**Table of density and minimum optical phonon frequency for crystals that contain bismuth**

Listed below are the density and minimum optical phonon frequency of 11 crystals that contain bismuth. All values were calculated with PBEsol using the unnamed code.

<table>
<tr><th>crystal</th><th>density (g/cm³)</th><th>min. optical phonon at Γ (cm⁻¹)</th></tr>
<tr><td>Cs2BiSbO4 (C2)</td><td>5.80</td><td>40</td></tr>
<tr><td>Ag2BiSbO4 (C2)</td><td>7.21</td><td>27</td></tr>
<tr><td>Sn3Bi (I-42d)</td><td>8.27</td><td>16</td></tr>
<tr><td>Li9BiSb2 (Immm)</td><td>4.07</td><td>43</td></tr>
<tr><td>K2BiSbO4 (C2)</td><td>5.28</td><td>62</td></tr>
<tr><td>ThBi (R-3m)</td><td>12.24</td><td>50</td></tr>
<tr><td>GdBi2ClO4 (P4/mmm)</td><td>8.44</td><td>55</td></tr>
<tr><td>GeBi2Te4 (I-4m2)</td><td>7.33</td><td>-74</td></tr>
<tr><td>Na2BiSbO4 (C2)</td><td>6.03</td><td>71</td></tr>
<tr><td>InBi (wurtzite)</td><td>7.09</td><td>17</td></tr>
<tr><td>ThBi (NiAs type)</td><td>10.80</td><td>80</td></tr>
</table>

For these crystals, the density shows no clear dependence on the minimum optical phonon frequency. A density of 12.24 g/cm³ is calculated for ThBi (R-3m), the highest value in the table. The lowest, 4.07 g/cm³, belongs to Li9BiSb2.

A negative value in the table denotes an imaginary phonon frequency. Such a frequency indicates that the structure is not stable in this form.